So what's in the table: 12 crystals of four elements, with density, minimum optical phonon frequency and volume per atom for each, worked out using PET-OMAD-S in UPET.

```
crystal,structure,density (g/cm³),min. optical phonon at Γ (cm⁻¹),volume per atom (Å³)
Hf5TaCN5,P3m1,14.1,70.3,11.357
Ta4NbWC6,P3m1,13.7,31.2,10.842
Hf2Ta2NbC5,Imm2,12.7,103.2,11.416
HfTaVC2,R3m,11.8,99.1,12.252
Hf4TiTa5Si6,P3,11.6,58.2,16.480
TiTaVC3,I4mm,8.8,164.8,9.922
ScTaAlAs,Pmmn,7.3,-70.6,18.762
NaLiSc2Te4,P4/mmm,5.1,36.0,25.487
AlInBAs3,Imm2,5.0,54.7,21.093
Mg2GaAgTe4,I-42m,4.8,40.9,31.651
MgSiAsP,I2_12_12_1,3.0,86.4,21.956
LiAlPCl,R3m,1.9,-67.4,21.550
```

Crystals with a larger volume per atom mostly have a lower density. One exception is Hf2Ta2NbC5 against TiTaVC3: Hf2Ta2NbC5 has the larger volume per atom (11.416 Å³ versus 9.922 Å³), but its density is higher, 12.7 g/cm³ versus 8.8 g/cm³. Even though Hf2Ta2NbC5 has the larger volume per atom, it is the denser of the two, because its atoms are heavier on average: 87 u against 53 u for TiTaVC3. Density is mean atomic mass over volume per atom, so that explains it. The range of density runs from 1.9 g/cm³ for LiAlPCl up to 14.1 g/cm³ for Hf5TaCN5.

The convention in the table is simple: imaginary frequencies are shown as negative values. One of those is enough to say the structure isn't stable in this arrangement. Keep in mind that some of these crystals exist only on paper, and calculations of this kind can't say whether every one of them can be made.